The 10 films with (100) faces in the table below are compared by their work function and density of states near the Fermi level. Every entry is a calculated value, obtained with rev-vdW-DF2 as implemented in CP2K. The atomic positions and cell shapes come from a prior relaxation at the r2SCAN level.

| crystal | crystal structure | film | work function (eV) | DOS within 0.2 eV of the Fermi level (states/eV per atom) |
|---|---|---|---|---|
| Rh2Ru5(100) | C2/m | 4.4 Å | 5.02 | 1.56 |
| TiW(100) | Cmmm | 11.0 Å | 3.76 | 1.29 |
| Ag2Mo3(100) | C2/m | 6.8 Å | 4.70 | 1.11 |
| WMo5(100) | C2/m | 7.7 Å | 4.48 | 1.00 |
| RhW(100) | Pmma | 6.6 Å | 5.25 | 0.98 |
| AgAu2Pt3(100) | C2 | 9.3 Å | 5.76 | 0.87 |
| Cu2Pt(100) | I4/mmm | 5.5 Å | 5.50 | 0.73 |
| W2MoSi4Ge2(100) | Fmm2 | 4.6 Å | 4.88 | 0.61 |
| LaPd2Sb2(100) | P4/nmm | 9.3 Å | 4.25 | 0.55 |
| ZrHf5N6(100) | C2/m | 20.3 Å | 2.59 | 0.31 |

The highest density of states near the Fermi level in the table belongs to Rh2Ru5(100) (1.56 states/eV per atom), the lowest to ZrHf5N6(100) (0.31 states/eV per atom). Within this set, work function and density of states near the Fermi level vary without an evident link.